# Reading a table of minimum direct gaps for crystals that contain titanium

We calculated the minimum direct gaps of 9 crystals that contain titanium with HSEsol, running the calculations in VASP. The table gathers the results. The structures used here were relaxed beforehand with r2SCAN, another method. Unlike the other values, the mean atomic mass is simply worked out from the formula of each crystal.

```
crystal            minimum direct gap (eV)  mean atomic mass (u)
Ti3N2O3 (Cm)                           2.9                 27.45
ZrTiPb2O6 (Fm-3m)                      3.5                 64.95
SrTiO3 (I4/m)                          4.4                 36.70
Ti2GeSnO8 (P3)                         5.4                 34.59
TiO2 (I4_1/amd)                        3.8                 26.62
TiCd2SnO6 (R3)                         3.8                 48.74
TiSnO3 (I4/m)                          2.2                 42.91
TiGeO4 (P2_1/c)                        3.1                 30.75
TiGeO4 (Cmmm)                          2.8                 30.75
```

It is worth checking whether minimum direct gap and mean atomic mass are related. In this table they show no clear connection. The largest minimum direct gap belongs to Ti2GeSnO8 (5.4 eV), the smallest to TiSnO3 (2.2 eV).